We calculated the density of states near the Fermi level and Fermi velocity of 11 crystals that contain zinc with r2SCAN in Quantum ESPRESSO 7.5. The results are collected in the table. All calculations start from structures relaxed with PBE. Unlike the other columns, the mean atomic mass requires no calculation beyond the formula.

```
crystal           mean atomic mass (u)  DOS within 0.2 eV of the Fermi level (states/eV per atom)  mean Fermi velocity (×10⁵ m/s)
ZnNi2Re (Pmmm)                      92                                                      0.760                             2.8
TaZnN2 (P-6m2)                      69                                                      0.454                             3.4
TiZnNi2 (Pmmm)                      58                                                      0.731                             3.5
LaZnAg (P-6m2)                     104                                                      0.668                             4.5
VZn2Al (P4/mmm)                     52                                                      0.307                             4.8
MnZnNi2 (Pmmm)                      59                                                      0.345                             6.0
Zn2NiPd (P4/mmm)                    74                                                      0.399                             6.2
Zn2PdPt (P4/mmm)                   108                                                      0.301                             8.2
ZnPt (P4/mmm)                      130                                                      0.213                            11.7
ZnCu (CsCl type)                    64                                                      0.239                            13.5
ZnAl (R-3m)                         46                                                      0.317                            14.6
```

Among these crystals, the Fermi velocity is highest for ZnAl, at 14.6 ×10⁵ m/s, and lowest for ZnNi2Re, at 2.8 ×10⁵ m/s. In general, the Fermi velocity is lower where the density of states near the Fermi level is higher.

The tendency fails for Zn2NiPd and VZn2Al. Although Zn2NiPd has the higher density of states near the Fermi level, 0.399 states/eV per atom against 0.307 states/eV per atom, its Fermi velocity of 6.2 ×10⁵ m/s is higher than the 4.8 ×10⁵ m/s of VZn2Al. The comparison of ZnAl with Zn2PdPt likewise departs from the trend: with a higher density of states near the Fermi level of 0.317 states/eV per atom against 0.301 states/eV per atom, ZnAl still has a higher Fermi velocity, 14.6 ×10⁵ m/s compared with 8.2 ×10⁵ m/s. Of the crystals in the table, 4 contain nickel. Their mean Fermi velocity is 4.6 ×10⁵ m/s, while the others average 8.7 ×10⁵ m/s.